# Results for crystals of space group Pnma: minimum direct gaps

Using FLEUR with PBE, we obtained the minimum direct gaps of 6 crystals of space group Pnma, listed in the table below. Structures used here come from earlier relaxations with r2SCAN. Mean atomic masses are taken from the formulas and do not depend on the calculations.

| crystal | mean atomic mass (u) | minimum direct gap (eV) |
|---|---|---|
| In2O3 | 55.53 | 0.4 |
| PbCl2 | 92.70 | 4.0 |
| BaH2 | 46.45 | 3.4 |
| CsBaBr3 | 101.99 | 4.4 |
| SrH2 | 29.88 | 3.9 |
| CsPbBr3 | 115.96 | 3.0 |

No crystal in the table exceeds the minimum direct gap of CsBaBr3, and none falls below that of In2O3. We find no clear link between the minimum direct gap and the mean atomic mass for this set of crystals.